Using the unnamed code with PBE, the formation energy and shear modulus were calculated for 19 crystals that contain tantalum, and the table below gives the values.

```
crystal        structure  formation energy (eV/atom)  shear modulus (GPa)
TaNb2N3            P-6m2                     -1.1355                222.1
ZrHf2Ta3N6         P-62m                     -1.3353                170.4
TaWSi2Ge2           C2/m                     -0.1851                145.3
TaW3O8              P2/m                     -2.0035                137.3
K2TaAsO6           Fm-3m                     -1.9267                129.0
CsLiTa2O6          Fm-3m                     -2.4302                115.5
Sr4TaNbAl2O12     I4/mmm                     -2.9729                108.0
TaNb2Ge6            C222                     -0.3071                107.0
Sc2TaNbO8           Cmmm                     -3.0820                 92.2
TaSO                Cmmm                     -1.6636                 82.3
Ti4Ta2NbVSi8        Cmmm                     -0.4129                 73.3
TaAlCu2             P4mm                     -0.1274                 65.0
LuScTaNbO8            P2                     -3.1381                 59.1
TaTeO               Cmmm                     -1.1234                 59.1
Sr3LiTaO6           R-3c                     -2.8242                 47.4
NaTaO3               R-3                     -2.6365                 38.7
LiTaO3              Cmcm                     -2.5669                 21.9
TaAu3Se3S            R3m                     -0.3541                 16.3
K4TaSbO6              P3                     -1.8516                 12.6
```

Of all the entries, TaNb2N3 reaches the highest shear modulus and K4TaSbO6 the lowest shear modulus, at 222.1 GPa and 12.6 GPa respectively. Here, shear modulus and formation energy vary without any clear connection between them. Close in shear modulus (108.0 GPa and 107.0 GPa), the crystals Sr4TaNbAl2O12 and TaNb2Ge6 are far apart in formation energy, at -2.9729 eV/atom and -0.3071 eV/atom.